## A table of Young's modulus and elastic constant C44 for crystals of three elements

Using MACE-MPA-0 in MACE, we obtained the Young's modulus and elastic constant C44 of 13 crystals of three elements. The table shows them.

| crystal | structure | Young's modulus (GPa) | C44 (GPa) |
|---|---|---|---|
| AlCoRu | I4mm | 203 | 127.5 |
| CoNiRu2 | R-3m | 327 | 120.1 |
| CoCu2Pt | P4mm | 189 | 102.9 |
| Si4SnC5 | P3m1 | 310 | 101.8 |
| SrSnO3 | cubic perovskite | 213 | 76.8 |
| Li2InCu | F-43m | 67 | 40.6 |
| Mg3Zn4O7 | R3m | 120 | 38.2 |
| Al5Sb2As3 | R3m | 74 | 25.4 |
| Zn2SeS | P3m1 | 75 | 25.4 |
| HfTaGe2 | P4/mmm | 133 | 23.3 |
| NbGaP | P-62m | 71 | 21.7 |
| Ge5Pb2C | P3m1 | 50 | 15.8 |
| Mg10CdPb | P-62m | 39 | 14.9 |

The highest Young's modulus in the table belongs to CoNiRu2 (327 GPa). The lowest Young's modulus belongs to Mg10CdPb (39 GPa). Young's modulus and elastic constant C44 mostly rise together. A higher Young's modulus usually comes with a higher elastic constant C44. HfTaGe2 and Li2InCu go against this trend. The Young's modulus of HfTaGe2 is higher (133 GPa against 67 GPa). Yet its elastic constant C44 is lower: 23.3 GPa against 40.6 GPa. On average, the Young's modulus is 240 GPa for the 3 crystals that contain cobalt. For the rest, it is 115 GPa.